Here you'll find 19 single layers. For each, the mean nearest-neighbour distance and density of states near the Fermi level were calculated with PBEsol in VASP 6.6.1.

| crystal | mean nearest-neighbour distance (Å) | DOS within 0.2 eV of the Fermi level (states/eV per atom) |
|---|---|---|
| HfPbTe2Se2 | 2.7339 | 0.365 |
| Ni2AsI | 2.3991 | 1.366 |
| SrHfS6 | 2.6041 | 0.313 |
| PtTe | 2.5904 | 0.576 |
| Ge2SnTeSe3S2 | 2.5279 | 0.264 |
| GePbSe2S2 | 2.4995 | 0.267 |
| CuPbO2 | 2.0293 | 0.225 |
| Ga2TeSe2 | 2.6022 | 0.278 |
| Ta2PtSe2S4 | 2.4218 | 0.174 |
| TaAsBr | 2.5939 | 1.030 |
| PtWTe2Se2 | 2.5315 | 0.447 |
| NbTeO | 2.3277 | 1.050 |
| Nb2CO2 | 2.1021 | 0.198 |
| Ta2W2Te3SeS4 | 2.5051 | 0.633 |
| TiVSe2S2 | 2.3950 | 0.573 |
| PtWSe2S2 | 2.4399 | 0.493 |
| NbWTe2S2 | 2.5149 | 0.644 |
| GaCuTe2 | 2.4842 | 0.617 |
| HfTiTe6 | 2.8489 | 0.383 |

The density of states near the Fermi level doesn't follow the mean nearest-neighbour distance in any obvious pattern across this table. Ni2AsI comes out on top for density of states near the Fermi level with 1.366 states/eV per atom, while Ta2PtSe2S4 sits at the bottom with 0.174 states/eV per atom.